**Data: minimum direct gap, surface energy and ionisation energy of films with (100) faces**

The following 8 films with (100) faces are listed with their minimum direct gap, surface energy and ionisation energy, as calculated in VASP 6.6.1 with PBE.

<table>
<tr><th>crystal</th><th>crystal structure</th><th>film</th><th>minimum direct gap (eV)</th><th>surface energy (J/m²)</th><th>ionisation energy (eV)</th></tr>
<tr><td>MgF2(100)</td><td>rutile</td><td>9.4 Å</td><td>6.496</td><td>0.668</td><td>9.506</td></tr>
<tr><td>HfTiO4(100)</td><td>C2/m</td><td>18.3 Å</td><td>2.297</td><td>1.463</td><td>5.712</td></tr>
<tr><td>Ga2O3(100)</td><td>C2/m</td><td>6.1 Å</td><td>2.058</td><td>0.421</td><td>7.034</td></tr>
<tr><td>ZnSiN2(100)</td><td>Pna2_1</td><td>7.9 Å</td><td>1.996</td><td>1.797</td><td>5.554</td></tr>
<tr><td>Pb5Se2S3(100)</td><td>Imm2</td><td>4.3 Å</td><td>1.669</td><td>0.174</td><td>4.750</td></tr>
<tr><td>GaAlAs2(100)</td><td>C2</td><td>14.2 Å</td><td>0.886</td><td>0.642</td><td>5.114</td></tr>
<tr><td>GaIn4Bi5(100)</td><td>I-4m2</td><td>4.8 Å</td><td>0.522</td><td>0.216</td><td>4.388</td></tr>
<tr><td>Mg6SiGe2(100)</td><td>Immm</td><td>9.1 Å</td><td>0.341</td><td>0.745</td><td>3.817</td></tr>
</table>

As a tendency, minimum direct gap is larger in crystals whose ionisation energy is higher. One exception: Ga2O3(100), with ionisation energy 7.034 eV, has a minimum direct gap of 2.058 eV, while HfTiO4(100), with ionisation energy 5.712 eV, has 2.297 eV. So Ga2O3(100) has the higher ionisation energy but its minimum direct gap is smaller. MgF2(100) has the highest ionisation energy in the table (9.506 eV), Mg6SiGe2(100) the lowest (3.817 eV).